The table summarizes the basal-plane phonon-limited resistivity at 300 K, electron mean free path at 300 K, transverse speed of sound and elastic constant C44 computed for 10 crystals of space group P6_3/mmc, using the PBEsol method as implemented in the unnamed code.

| crystal | basal-plane phonon-limited resistivity at 300 K (μΩ cm) | electron mean free path at 300 K (nm) | transverse speed of sound (km/s) | C44 (GPa) |
|---|---|---|---|---|
| Ti3AlC2 | 12 | 12.16 | 5.6 | 127.62 |
| Ti2SiN | 9 | 11.34 | 5.1 | 165.78 |
| Ti3GaC2 | 13 | 10.54 | 5.0 | 128.13 |
| TiAlMo2C2 | 36 | 3.94 | 4.5 | 162.65 |
| Ta2Al3Ni | 32 | 14.83 | 3.6 | 122.64 |
| V2SnC | 20 | 4.61 | 3.3 | 98.66 |
| NbNi3 | 23 | 8.54 | 3.3 | 73.29 |
| Ta2Al3Pt | 31 | 14.17 | 3.1 | 111.61 |
| Zr2HfC | 27 | 8.13 | 3.0 | 59.93 |
| Zr2RuB | 62 | 1.81 | 2.4 | 77.09 |

The elastic constants C44 range from 59.93 GPa for Zr2HfC to 165.78 GPa for Ti2SiN. Crystals with a higher elastic constant C44 tend to show a higher transverse speed of sound as well. This tendency is not followed by TiAlMo2C2 and Ti3AlC2. Although the elastic constant C44 of TiAlMo2C2 is higher (162.65 GPa against 127.62 GPa), its transverse speed of sound of 4.5 km/s is lower than the 5.6 km/s of Ti3AlC2. The mean elastic constant C44 is 146.05 GPa for the 4 members that contain titanium and 90.54 GPa for the remainder of the set.